**Values of volume per atom and formation energy for crystals of space group P3m1**

The following table covers 7 crystals of space group P3m1. It shows their calculated volume per atom and formation energy, obtained with PBE in GPAW.

```
crystal     volume per atom (Å³)  formation energy (eV/atom)
Si5Ge3PbC3                  17.3                        0.49
LaLuO3                      14.9                       −3.35
Ge5Sn                       26.0                        0.03
Ta2Si3C5                    12.1                       −0.04
Ta2NbVGe2                   17.5                        0.09
BaSiBH                      16.2                       −0.13
Al2InBN4                    10.8                       −0.55
```

On the whole, a higher formation energy goes with a larger volume per atom in this table. A few crystals may not follow this. Not every pair fits. Compare Si5Ge3PbC3 (formation energy 0.49 eV/atom, volume per atom 17.3 Å³) with Ge5Sn (formation energy 0.03 eV/atom, volume per atom 26.0 Å³). The formation energy is higher for Si5Ge3PbC3, and yet the volume per atom is smaller. Of the crystals in the table, 3 contain germanium. These have a mean volume per atom of 20.3 Å³. The other crystals have a mean of 13.5 Å³. Of all the crystals here, Ge5Sn has the largest volume per atom, with 26.0 Å³. The smallest volume per atom is found for Al2InBN4, with 10.8 Å³.